Crystals of space group Pm: volume per atom, density and formation energy

The following 12 crystals of space group Pm were calculated with PET-OMat-S in UPET, and the table gives their volume per atom, density and formation energy. Mean atomic masses follow from the formula of each crystal and are not results of the calculations.

```
crystal      volume per atom (Å³)  mean atomic mass (u)  density (g/cm³)  formation energy (eV/atom)
HfNiRu2Si4                  14.55                    69            7.873                       −0.44
Hf3IrSi4                    16.32                   105           10.684                       −0.62
ZrTa3Si3Ge                  16.28                    99           10.082                       −0.45
Si4GeC3                     12.56                    28            3.651                        0.09
NiPd3Pt2Si3                 14.17                    95           11.095                       −0.62
Ni3PtSiGe3                  14.15                    77            9.055                       −0.37
Si5GeSb8                    33.13                    85            4.250                        0.36
SiGe4Sn2Pb                  28.74                    95            5.511                        0.14
Co2PdIrSi4                  13.18                    66            8.329                       −0.57
Fe4CoPd                     12.36                    65            8.705                        0.03
Zn7HgTe7Se                  29.67                   102            5.704                       −0.44
MgGaInSnN4                  14.07                    48            5.659                       −0.28
```

The formation energy and the density broadly move in opposite directions: a higher formation energy usually comes with a lower density. A counterexample is Fe4CoPd against Zn7HgTe7Se: its formation energy is higher (0.03 eV/atom against −0.44 eV/atom), but its density of 8.705 g/cm³ is higher than the 5.704 g/cm³ of Zn7HgTe7Se. One more exception is given by Ni3PtSiGe3 and Co2PdIrSi4. Although the formation energy of Ni3PtSiGe3 is higher (−0.37 eV/atom compared with −0.57 eV/atom), the density of Ni3PtSiGe3 is higher (9.055 g/cm³ compared with 8.329 g/cm³). Of the crystals listed, NiPd3Pt2Si3 has the highest density, at 11.095 g/cm³, and Si4GeC3 the lowest, at 3.651 g/cm³. For the 3 crystals in the table that contain palladium, the density averages 9.376 g/cm³. The remaining crystals average 6.941 g/cm³.